Set: 14 crystals that contain cadmium. Quantities: band gaps. Source: B3PW91 calculations in PySCF. Relaxation of the structures preceded these runs and used PBEsol. The mean atomic mass is not a calculated result. It follows from the formula.

| crystal | structure | band gap (eV) | mean atomic mass (u) |
|---|---|---|---|
| CdZnS2 | P3m1 | 2.682 | 60.5 |
| CdSnP2 | I-42d | 1.547 | 73.3 |
| ZnCdSe2 | P3m1 | 1.912 | 83.9 |
| Cd3HgSeS3 | Pm | 1.605 | 89.1 |
| CdHgS2 | P6_3mc | 1.346 | 94.3 |
| CdSnAs2 | P-4m2 | 0.000 | 95.2 |
| CdSe | wurtzite | 1.793 | 95.7 |
| ZnCdTeSe | P3m1 | 0.960 | 96.1 |
| Cd2TeS | P3m1 | 1.076 | 96.1 |
| Cd4Te2SeS | Pm | 1.233 | 102.0 |
| Cd2TeSe | P3m1 | 1.289 | 107.8 |
| CdPbSe2 | P3m1 | 1.829 | 119.4 |
| CdTe | wurtzite | 1.829 | 120.0 |
| CdTe | zinc blende | 1.867 | 120.0 |

No clear trend links the band gap to the mean atomic mass here. The mean atomic mass hardly separates CdSnAs2 (95.2 u) from Cd2TeS (96.1 u). The band gap does, at 0.000 eV and 1.076 eV.